## Survey of minimum direct gap and lattice parameter c across crystals of space group I-4 that contain sulfur

Listed below are the minimum direct gap and lattice parameter c of 8 crystals of space group I-4 that contain sulfur, as obtained from calculations at the PBEsol level with ABINIT. The mean atomic mass is determined by the formula of each crystal and is therefore independent of the calculations.

```
crystal   mean atomic mass (u)  minimum direct gap (eV)  c (Å)
AlAg2BS4                 47.72                    2.153   9.68
LiSiBS4                  24.87                    2.902   8.40
VAlS4                    34.36                    1.034   9.68
InPS4                    45.67                    2.386   8.98
SiSnS4                   45.84                    2.189   9.16
SiPbS4                   60.59                    0.962   9.41
AlPS4                    31.03                    2.450   8.61
SiGeS4                   38.16                    2.526   8.79
```

In the majority of cases, the crystals of larger minimum direct gap are those of smaller lattice parameter c. An exception is AlAg2BS4. Its minimum direct gap (2.153 eV) is larger than that of SiPbS4 (0.962 eV), yet its lattice parameter c, 9.68 Å, is larger than the 9.41 Å of SiPbS4.